Computed net spin moment per atom, degree of spin polarisation near the Fermi level and density of states near the Fermi level, crystals that contain copper

The table below lists the net spin moment per atom, degree of spin polarisation near the Fermi level and density of states near the Fermi level of 7 crystals that contain copper, which we calculate with WC in FLEUR. We take the structures from an earlier relaxation with PBEsol. The mean atomic mass needs no calculation, since the formula fixes it.

```json
[
  {"crystal": "CoCu3 (Cmme)", "mean atomic mass (u)": 62.4, "net moment per atom (μB)": 0.41, "degree of spin polarisation (%)": 47, "DOS within 0.2 eV of the Fermi level (states/eV per atom)": 0.589},
  {"crystal": "Mn2NiCuSb2 (R3m)", "mean atomic mass (u)": 79.3, "net moment per atom (μB)": 1.42, "degree of spin polarisation (%)": 4, "DOS within 0.2 eV of the Fermi level (states/eV per atom)": 0.393},
  {"crystal": "Co7Cu (P4/mmm)", "mean atomic mass (u)": 59.5, "net moment per atom (μB)": 1.42, "degree of spin polarisation (%)": 73, "DOS within 0.2 eV of the Fermi level (states/eV per atom)": 1.118},
  {"crystal": "Co2NiCu2 (P3m1)", "mean atomic mass (u)": 60.7, "net moment per atom (μB)": 0.76, "degree of spin polarisation (%)": 59, "DOS within 0.2 eV of the Fermi level (states/eV per atom)": 0.835},
  {"crystal": "CoCu (P3m1)", "mean atomic mass (u)": 61.2, "net moment per atom (μB)": 0.77, "degree of spin polarisation (%)": 43, "DOS within 0.2 eV of the Fermi level (states/eV per atom)": 0.593},
  {"crystal": "Pr2CuO4 (I4/mmm)", "mean atomic mass (u)": 58.5, "net moment per atom (μB)": 0.50, "degree of spin polarisation (%)": 98, "DOS within 0.2 eV of the Fermi level (states/eV per atom)": 2.755},
  {"crystal": "V2Cu3Ir3 (P-4m2)", "mean atomic mass (u)": 108.6, "net moment per atom (μB)": 0.18, "degree of spin polarisation (%)": 35, "DOS within 0.2 eV of the Fermi level (states/eV per atom)": 0.923}
]
```

The degree of spin polarisation near the Fermi level ranges from 4 % for Mn2NiCuSb2 to 98 % for Pr2CuO4. As a rule, where the mean atomic mass is higher, the degree of spin polarisation near the Fermi level is lower. One departure is seen for CoCu3, whose mean atomic mass of 62.4 u is higher than the 61.2 u of CoCu, while its degree of spin polarisation near the Fermi level of 47 % is higher than the 43 % of CoCu.